### Calculated values of mean nearest-neighbour distance, band gap and maximum zone-centre phonon frequency without LO shift, crystals of space group Fd-3m

Below are the mean nearest-neighbour distance, band gap and maximum zone-centre phonon frequency without LO shift of 15 crystals of space group Fd-3m. All values come from r2SCAN calculations run in the unnamed code.

| crystal | mean nearest-neighbour distance (Å) | band gap (eV) | max. phonon at Γ, no LO shift (cm⁻¹) |
|---|---|---|---|
| Si3N4 | 1.80 | 4.030 | 981 |
| Ge3N4 | 1.92 | 2.686 | 853 |
| V2C | 2.01 | 0.000 | 742 |
| Hf3N4 | 2.11 | 1.288 | 818 |
| Sn3N4 | 2.12 | 0.919 | 740 |
| Co3S4 | 2.16 | 0.000 | 412 |
| HfS2 | 2.55 | 0.945 | 335 |
| ZrS2 | 2.57 | 0.789 | 330 |
| SnS2 | 2.58 | 1.541 | 322 |
| PbS2 | 2.69 | 0.555 | 279 |
| Al3Te4 | 2.71 | 0.000 | 310 |
| Ge3Sb4 | 2.72 | 0.000 | 183 |
| Ga3Te4 | 2.73 | 0.000 | 182 |
| In3Te4 | 2.90 | 0.000 | 146 |
| NaIn | 3.17 | 0.000 | 176 |

There is a positive tendency: where the band gap is larger, the maximum zone-centre phonon frequency without LO shift is usually higher. One exception is SnS2 compared with V2C. Its band gap of 1.541 eV exceeds the 0.000 eV of V2C, while its maximum zone-centre phonon frequency without LO shift of 322 cm⁻¹ is lower than the 742 cm⁻¹ of V2C. The band gap decreases monotonically along the group series Si3N4 4.030 eV, Ge3N4 2.686 eV, Sn3N4 0.919 eV.